# Table of computed distance to the site's neighbours and change in volume per atom for point defects in crystals that contain germanium

Listed below are 8 point defects in crystals that contain germanium together with their distance to the site's neighbours and change in volume per atom. These quantities were computed with GFN1-xTB, and the calculations were run in tblite.

\begin{tabular}{lrrrr}
\hline
crystal & crystal structure & defect & mean distance to neighbours (Å) & change in volume (\%) \\
\hline
SiGe & Cm & Al-doped, cell of 24 atoms & 2.48 & 1.4 \\
Ge5Sn3 & P3m1 & Tl-doped, cell of 32 atoms & 2.73 & 1.4 \\
Ge & P6\_3/mmc & Sb-doped, cell of 32 atoms & 2.67 & 0.8 \\
SiGe3 & P6\_3mc & 4.17\% Al, −1.6\% biaxial strain in the (0001) plane & 2.45 & 0.8 \\
Si3Ge4Sn & Amm2 & Sb-doped, cell of 32 atoms & 2.66 & 0.7 \\
Si5GeSn2 & R3m & P-doped, cell of 48 atoms & 2.48 & -0.5 \\
Si5Ge7 & Cm & 10\% P & 2.45 & -1.0 \\
Si7GeSn2 & Cm & 14.3\% B & 2.19 & -9.1 \\
\hline
\end{tabular}

Crystals with a larger change in volume per atom generally have a larger distance to the site's neighbours as well, although the relation is not strict. A counterexample is provided by Al-doped SiGe and Sb-doped Ge. With a change in volume per atom of 1.4 %, Al-doped SiGe exceeds the 0.8 % of Sb-doped Ge in this respect, yet its distance to the site's neighbours is smaller: 2.48 Å, as opposed to 2.67 Å for Sb-doped Ge.